The densities of states near the Fermi level of 11 crystals of three elements are tabulated below. I obtained them from calculations with rSCAN, carried out in VASP 6.6.1. All structures used here had already been relaxed with PBEsol. The column with the mean atomic mass comes from the formula alone.

```
crystal   structure  mean atomic mass (u)  DOS within 0.2 eV of the Fermi level (states/eV per atom)
Ag4AsF         R-3m                    88                                                      0.159
NiPd5Si3       Amm2                    75                                                      0.211
Cd4CuAs3      P-6m2                    92                                                      0.276
Zr2HfN3      I4/mmm                    67                                                      0.297
SrCu2Ge2     I4/mmm                    72                                                      0.300
Cu2PdSn     Heusler                    88                                                      0.309
ZrTiGe2        Pmmn                    71                                                      0.358
TiTaSi2        Pmm2                    71                                                      0.500
NbZnNi2      P4/mmm                    69                                                      0.531
SiSnSb2      P4/mmm                    98                                                      0.537
Ca3Y3Sn2       Pmmm                    78                                                      0.925
```

I find the highest density of states near the Fermi level for Ca3Y3Sn2, 0.925 states/eV per atom, and the lowest density of states near the Fermi level for Ag4AsF, 0.159 states/eV per atom. There is no consistent pattern linking density of states near the Fermi level to mean atomic mass among these entries. The 3 crystals that contain tin have a mean density of states near the Fermi level of 0.590 states/eV per atom. For the others the mean is 0.329 states/eV per atom. With values of 0.531 states/eV per atom and 0.537 states/eV per atom, NbZnNi2 and SiSnSb2 are almost equal in density of states near the Fermi level, yet their mean atomic mass differs clearly: 69 u against 98 u.